For 13 point defects in crystals that contain arsenic, the table shows maximum shift of a host atom, outward shift of the neighbours and defect formation energy. These are results of PBE calculations run in VASP.

| crystal | crystal structure | defect | max. shift of a host atom (Å) | mean outward shift of neighbours (Å) | defect formation energy (eV) |
|---|---|---|---|---|---|
| Al2GaAsP2 | Cm | Ga-on-Al antisite (site 2 of 4), cell of 24 atoms | 0.01 | 0.01 | 0.38 |
| NiAsSe | P2_13 | Ni vacancy, cell of 23 atoms | 0.06 | −0.01 | 1.67 |
| Ga6Sb2As3P | Pmm2 | Ga vacancy (site 3 of 6), cell of 23 atoms | 0.17 | −0.14 | 3.18 |
| In3AsN2 | P6_3mc | N vacancy (site 2 of 2), cell of 35 atoms | 0.20 | −0.05 | 0.96 |
| Mg6SbAs3 | Cm | Mg vacancy (site 1 of 6), cell of 29 atoms | 0.23 | 0.02 | 1.96 |
| Ga4In3As7 | R3m | As vacancy (site 1 of 7), cell of 41 atoms | 0.45 | −0.26 | 1.91 |
| Ga4SbAs3 | R3m | As vacancy (site 2 of 3), cell of 31 atoms | 0.61 | −0.16 | 2.71 |
| Rb6AsP | P-6m2 | Rb vacancy (next to 1 As, 3 P and 7 Rb), cell of 23 atoms | 0.62 | −0.17 | 0.47 |
| In2SbAs | P-4m2 | As vacancy, cell of 31 atoms | 0.62 | 0.05 | 2.15 |
| AlGa3Sb2As2 | Pmm2 | As vacancy (next to 2 Al and 2 Ga), cell of 31 atoms | 0.63 | −0.19 | 3.03 |
| Al3GaSbAs2P | Amm2 | Al vacancy (next to 2 As, 1 P and 1 Sb), cell of 31 atoms | 0.76 | −0.24 | 2.72 |
| In2AsN | R3m | In-on-As antisite, cell of 28 atoms | 0.88 | −0.28 | 0.52 |
| Al3Sb2As | P-4m2 | Sb vacancy (site 1 of 3), cell of 23 atoms | 1.10 | −0.27 | 3.13 |

A larger outward shift of the neighbours tends to go with a smaller maximum shift of a host atom, though not in every case. The As vacancy in In2SbAs goes against this. Its outward shift of the neighbours is larger than that of the Ga vacancy in Ga6Sb2As3P (0.05 Å against −0.14 Å), yet its maximum shift of a host atom is larger (0.62 Å against 0.17 Å). The maximum shift of a host atom ranges from 0.01 Å for the Ga-on-Al antisite in Al2GaAsP2 to 1.10 Å for the Sb vacancy in Al3Sb2As.